## Crystals that contain tellurium, calculated effective hole mass and density

Calculated effective hole mass and density of 12 crystals that contain tellurium (r2SCAN+D3(BJ), VASP 6.6.1).

```
crystal	hole mass (mₑ)	density (g/cm³)
ScAsTeSe2 (R3m)	0.17	5.433
Si2Sb2Te3S3 (P1)	0.82	4.583
AlSnTe3 (P-31m)	0.53	5.447
Ga2InTeSe2 (Cm)	0.26	5.305
GaSb3Te2SeS3 (Cm)	0.58	5.372
SiTeS (Ima2)	0.98	3.419
Si2Te3S (Cm)	1.36	3.949
Mo4Te2SeS5 (Cm)	1.01	6.005
WMo2Te3Se3 (Cm)	1.21	8.053
Ga4TeSe3 (P2/m)	0.29	5.129
BiSb5Te9 (Cm)	0.10	6.572
Sc4Sb3AsTe4Se8 (R3m)	0.27	5.493
```

These entries show no clear dependence of the density on the effective hole mass. At 8.053 g/cm³, the density of WMo2Te3Se3 is the highest density in the table. At 3.419 g/cm³, that of SiTeS is the lowest density. Mean density: 3.984 g/cm³ for the 3 crystals that contain silicon, 5.868 g/cm³ for the rest. Whether all of these crystals can be made does not follow from the calculations. Some are known only on paper.